Using MACE 0.3.16 at the MACE-MPA-0 level, I obtained the density, formation energy and mean nearest-neighbour distance of 16 crystals that contain silicon, as listed below. The column of mean atomic mass needs no calculation, since the formula determines it.

| crystal | density (g/cm³) | formation energy (eV/atom) | mean atomic mass (u) | mean nearest-neighbour distance (Å) |
|---|---|---|---|---|
| LaSi2 (P4_132) | 4.8 | -0.4676 | 65.0 | 2.641 |
| ZrWSi (Ima2) | 10.2 | -0.4318 | 101.0 | 2.633 |
| NbSi2 (fluorite) | 4.4 | 0.3423 | 49.7 | 2.632 |
| BaGaNi2Si (I4mm) | 5.7 | -0.4355 | 70.5 | 2.541 |
| Pd2Si (P-62m) | 9.2 | -0.6882 | 80.3 | 2.473 |
| PtSi (P2_13) | 12.5 | -0.4648 | 111.6 | 2.471 |
| Hf3TiNi4Si4 (P-43m) | 8.3 | -0.7559 | 77.5 | 2.454 |
| SiGe3 (P3m1) | 4.5 | 0.0106 | 61.5 | 2.439 |
| Pd3IrSi4 (Pm) | 8.8 | -0.5898 | 78.0 | 2.438 |
| CoPdSi2 (P2_1) | 7.4 | -0.4474 | 55.4 | 2.378 |
| HfSiSe4 (I4_1/amd) | 5.6 | -0.6825 | 87.1 | 2.371 |
| Si9Ge (R3m) | 2.6 | 0.0046 | 32.5 | 2.369 |
| SiSn3C2 (P3m1) | 5.9 | 0.4167 | 68.0 | 2.167 |
| ZrHfSiN4 (I2_12_12_1) | 6.6 | -1.3534 | 50.5 | 1.842 |
| Si2Ge3PbN8 (Pm) | 5.5 | -0.1949 | 42.4 | 1.819 |
| HfSi5N8 (I-4) | 4.8 | -1.0267 | 30.8 | 1.764 |

I find the highest density for PtSi (12.5 g/cm³) and the lowest for Si9Ge (2.6 g/cm³). Crystals with a higher density mostly have a higher mean atomic mass as well. Not every pair follows this. For CoPdSi2 the density is 7.4 g/cm³ and for HfSiSe4 it is 5.6 g/cm³, so CoPdSi2 has the higher density, yet the mean atomic mass of CoPdSi2, 55.4 u, is lower than that of HfSiSe4, 87.1 u. More room per atom makes HfSiSe4 the less dense crystal, even with its heavier atoms: the volume per atom is 25.78 Å³ for HfSiSe4 and 12.35 Å³ for CoPdSi2.

Whether all of these crystals can be made is not something these calculations show, and some exist only on paper.